### Mean nearest-neighbour distance and minimum optical phonon frequency of crystals of two elements

The following values of the mean nearest-neighbour distance and minimum optical phonon frequency refer to 10 crystals of two elements and were obtained from PBE+D4 calculations performed with VASP. While the other quantities are calculated, the mean atomic mass is fixed by the chemical formula.

| crystal | structure | mean atomic mass (u) | mean nearest-neighbour distance (Å) | min. optical phonon at Γ (cm⁻¹) |
|---|---|---|---|---|
| BN | wurtzite | 12 | 1.56 | 473.2 |
| GaAs | wurtzite | 72 | 2.45 | 55.0 |
| AuBr | P4_2/ncm | 138 | 2.49 | 20.9 |
| SrF2 | fluorite | 42 | 2.53 | 206.6 |
| GaSb | wurtzite | 96 | 2.64 | 35.5 |
| MgBr2 | CdI2 type | 61 | 2.67 | 93.2 |
| MgI2 | R-3m | 93 | 2.91 | 64.5 |
| MgI2 | CdI2 type | 93 | 2.91 | 66.4 |
| Sb2Te3 | R-3m | 125 | 3.03 | 52.1 |
| Bi2Te3 | R-3m | 160 | 3.10 | 42.3 |

The minimum optical phonon frequency ranges from 20.9 cm⁻¹ for AuBr to 473.2 cm⁻¹ for BN. The mean atomic mass and the minimum optical phonon frequency tend to move in opposite directions: where the mean atomic mass is higher, the minimum optical phonon frequency is mostly lower. One departure from this pattern concerns MgI2 (CdI2 type) and GaAs. The mean atomic mass of MgI2 (CdI2 type) is higher (93 u against 72 u), while its minimum optical phonon frequency is higher (66.4 cm⁻¹ against 55.0 cm⁻¹).